The densities of 19 crystals of three elements in this table come from PBE+D3(BJ) calculations in VASP 6.6.1. Unlike the other columns, mean atomic mass needs no calculation beyond the formula.

| crystal | mean atomic mass (u) | density (g/cm³) |
|---|---|---|
| NbSbCl8 (C2/m) | 49.8 | 3.10 |
| NbMoSe4 (Cm) | 84.1 | 6.96 |
| CuSbS2 (Pnma) | 62.4 | 5.15 |
| Au2BrCl (I4_1md) | 127.3 | 8.06 |
| WMoSe6 (Pmma) | 94.2 | 4.88 |
| ZrHfS6 (Pm) | 57.8 | 4.79 |
| LaYI6 (R3) | 123.7 | 4.71 |
| TiMo3S8 (P-6m2) | 49.3 | 4.69 |
| Ta4RuS8 (P-3m1) | 83.2 | 7.97 |
| ZrHfSe6 (Pm) | 92.9 | 6.73 |
| Mo2SeS3 (Pmc2_1) | 61.2 | 5.68 |
| B3SbN4 (Imm2) | 26.3 | 3.35 |
| ReWSe4 (P-6m2) | 114.3 | 9.71 |
| B2AsN (Amm2) | 27.6 | 3.61 |
| Ga2SeS (R3m) | 62.6 | 4.54 |
| Pt4SeS7 (P3m1) | 90.3 | 8.50 |
| GaIn3Te4 (Cm) | 115.6 | 5.67 |
| PdPtTe2 (C2/m) | 139.2 | 10.43 |
| NbPCl (P3m1) | 53.1 | 4.70 |

Where the mean atomic mass is higher, the density is usually higher too. The trend fails for LaYI6 against Ta4RuS8. Mean atomic mass: 123.7 u and 83.2 u. Density: 4.71 g/cm³ and 7.97 g/cm³. So LaYI6 has the higher mean atomic mass, yet its density is lower. More room per atom explains why LaYI6 is less dense than Ta4RuS8 even with heavier atoms: the volume per atom is 43.6 Å³ for LaYI6 and 17.3 Å³ for Ta4RuS8.